Films with (11-20) faces: ionisation energy and electron affinity

Each row of the table belongs to one of 14 films with (11-20) faces and gives ionisation energy and electron affinity, calculated with PBE in PySCF. The crystal structures were relaxed beforehand with another method, PBEsol.

```
crystal            crystal structure                   film  ionisation energy (eV)  electron affinity (eV)
HgCdSe2(11-20)                  P3m1                  6.5 Å                     5.6                   4.048
AlIn4AsP4(11-20)                 R3m                  4.1 Å                     5.6                   3.743
AlInSbP(11-20)                   R3m                  6.3 Å                     4.9                   4.813
Cs2BrCl(11-20)                  R-3m                 10.0 Å                     5.3                   1.286
CdHgS2(11-20)                      –  8 Å, S at the surface                     5.8                   4.335
GeSnPCl(11-20)                   R3m                  5.9 Å                     4.8                   4.413
AlIn2Sb2As(11-20)               P3m1                  4.4 Å                     4.9                   3.549
ZnCdHgSe3(11-20)                P3m1                  6.3 Å                     5.5                   4.202
Cd2PCl(11-20)                   P3m1                  6.5 Å                     5.4                   4.116
BiSb(11-20)                      R3m                  8.9 Å                     4.3                   4.182
Sb(11-20)                       R-3m                  6.5 Å                     4.6                   4.502
GeSnTeSe(11-20)                  R3m                  6.3 Å                     4.5                   4.110
InBP2(11-20)                     R3m                  3.6 Å                     5.5                   4.241
SnGeSiC(11-20)                  P3m1                  7.4 Å                     4.6                   4.306
```

Of the crystals in the table, CdHgS2(11-20) has the highest ionisation energy, 5.8 eV, and BiSb(11-20) the lowest ionisation energy, 4.3 eV. The ionisation energy does not follow the electron affinity in any clear way across these crystals. A clear contrast appears between BiSb(11-20) and InBP2(11-20): nearly equal in electron affinity (4.182 eV, 4.241 eV), they differ in ionisation energy (4.3 eV, 5.5 eV).